# Computed maximum atomic spin moment, formation energy and lattice parameter c for a set of crystals of space group P-6 that contain chlorine

This table collects the maximum atomic spin moment, formation energy and lattice parameter c of 6 crystals of space group P-6 that contain chlorine. The values come from PBEsol calculations carried out in VASP 6.6.1.

```
crystal	max. spin moment of an atom (μB)	formation energy (eV/atom)	c (Å)
EuLuCl6	6.16	-2.13	3.9816
SmLuCl6	5.08	-2.18	4.0084
LaSmCl6	5.08	-2.32	4.2400
LaCeCl6	0.97	-2.38	4.2418
LaNdCl6	2.87	-2.40	4.2510
LaPrCl6	1.91	-2.41	4.2513
```

The lattice parameter c ranges from 3.9816 Å for EuLuCl6 to 4.2513 Å for LaPrCl6. In this table, formation energy and lattice parameter c rank the crystals in precisely opposite order.